**Crystals of space group I4/mmm that contain oxygen and their band gaps**

Using VASP at the HSEsol level, we obtain the band gaps for 6 crystals of space group I4/mmm that contain oxygen. The table below summarizes them. The crystal structures used here come from an earlier relaxation with r2SCAN. The formula of each crystal fixes its mean atomic mass, so this column is not a computed result.

| crystal | mean atomic mass (u) | band gap (eV) |
|---|---|---|
| NbPb2O4 | 81.61 | 0.00 |
| In2TeO2 | 77.85 | 0.00 |
| Ba2NbO4 | 61.65 | 0.00 |
| La2NiO4 | 57.22 | 2.49 |
| Zr2GeO6 | 39.01 | 1.03 |
| Zr2TiO6 | 36.26 | 2.84 |

On the whole, the band gap falls as the mean atomic mass rises, although the trend admits exceptions. Compare La2NiO4 with Zr2GeO6. The mean atomic mass of La2NiO4 is higher (57.22 u against 39.01 u), while its band gap is larger (2.49 eV against 1.03 eV).